Ionisation energy and net spin moment per atom of films with (100) faces

The ionisation energy and net spin moment per atom tabulated here were calculated for 7 films with (100) faces. The calculations used PBE and were run in GPAW.

```
crystal         crystal structure    film  ionisation energy (eV)  net moment per atom (μB)
TiBrCl(100)                P4/nmm   4.6 Å                    3.53                     0.667
YCrO3(100)                   Pnma   8.4 Å                    4.04                     0.600
NbVO4(100)                   Imm2   4.0 Å                    4.26                     0.333
Mn2HgS3(100)                 Imm2   4.1 Å                    4.57                     1.665
BaFe2P2O8(100)                P-1   4.0 Å                    4.78                     0.615
MnCdTe2(100)               Pmn2_1   6.9 Å                    4.81                     1.250
VPO4(100)                     I-4  10.5 Å                    6.65                     0.333
```

The ionisation energy and the net spin moment per atom do not appear to be related in any consistent way here. Among the crystals that contain oxygen, 4 in all, the mean net spin moment per atom comes to 0.470 μB, whereas the other entries give a mean of 1.194 μB. BaFe2P2O8(100) and MnCdTe2(100) have almost the same ionisation energy (4.78 eV and 4.81 eV) but a clearly different net spin moment per atom (0.615 μB and 1.250 μB).